Calculations with MACE-MPA-0 in MACE 0.3.16 provided the mean nearest-neighbour distance and density of 9 crystals of four elements, which are summarized in the table below. The mean atomic mass requires no calculation of the crystal. It is obtained from the formula alone.

```
crystal,structure,mean atomic mass (u),mean nearest-neighbour distance (Å),density (g/cm³)
ScZrAgHg5,Amm2,155.9,2.985,12.0
AgAuSeS,R3m,104.0,2.463,6.9
CsTlBi2O4,C2,102.4,2.301,6.4
Al4AsPTe3,P-6m2,66.3,2.626,4.1
MnFe4CoNi2,P4/mmm,56.8,2.462,8.2
YSc2In2N5,Immm,47.8,2.293,6.2
Ba2SrV3O9,P-3m1,43.9,2.151,5.8
NaAl3Ag2O6,C2/m,34.6,2.088,5.4
NaLi6BiO6,R-3m,26.4,2.046,4.0
```

The mean nearest-neighbour distance ranges from 2.046 Å for NaLi6BiO6 to 2.985 Å for ScZrAgHg5. The mean nearest-neighbour distance and the mean atomic mass tend to rise together: a larger mean nearest-neighbour distance usually comes with a higher mean atomic mass. Against this trend, Al4AsPTe3 has a larger mean nearest-neighbour distance than AgAuSeS (2.626 Å versus 2.463 Å), and still the mean atomic mass of Al4AsPTe3 is lower: 66.3 u against 104.0 u. Whether each of these crystals can be made is not answered by calculations of this type, and some exist only on paper.